### Formation energy, density and volume per atom of crystals that contain germanium

Here are calculated values for 12 crystals that contain germanium, covering formation energy, density and volume per atom, obtained with MACE-MPA-0+D3(BJ) using MACE.

```
crystal        structure  formation energy (eV/atom)  density (g/cm³)  volume per atom (Å³)
SiGe5P6               Cm                     -0.0273             3.88                  20.6
SiGeO4            I4_1md                     -2.3830             5.22                   8.7
GeSn2N4           P2_1/m                      0.0427             5.69                  15.3
Zr2Hf4SiGeO16      P-4m2                     -3.1984             7.02                  12.4
GeSn3Se8           P-3m1                     -0.3495             5.93                  24.8
Mg4GeSnO8           P2/m                     -2.4933             4.67                  10.6
Ge2CO2             I-4m2                     -0.7805             5.05                  12.4
Hg2GeSnP4            I-4                      0.0525             6.31                  23.6
ZrHfGe2O8           Cmm2                     -2.6852             6.76                  11.1
Si2GeSn3N8            Pm                     -0.3397             5.18                  13.7
ZnGeO3               R3c                     -1.7106             6.34                   9.7
MgCdGe2P4            I-4                     -0.1836             3.84                  21.9
```

Looking at the formation energy, the extremes are Hg2GeSnP4 at 0.0525 eV/atom and Zr2Hf4SiGeO16 at -3.1984 eV/atom. There is a general tendency for the formation energy to be higher where the volume per atom is larger, with some exceptions. This does not hold for GeSn3Se8 and GeSn2N4: the volume per atom of GeSn3Se8 is larger (24.8 Å³ compared with 15.3 Å³), but its formation energy is lower, -0.3495 eV/atom against 0.0427 eV/atom. For the 6 crystals that contain oxygen, the mean formation energy is -2.2085 eV/atom. The rest of the table averages -0.1341 eV/atom.

Calculations like these do not tell us whether all of these crystals can actually be made, and some of them exist only on paper.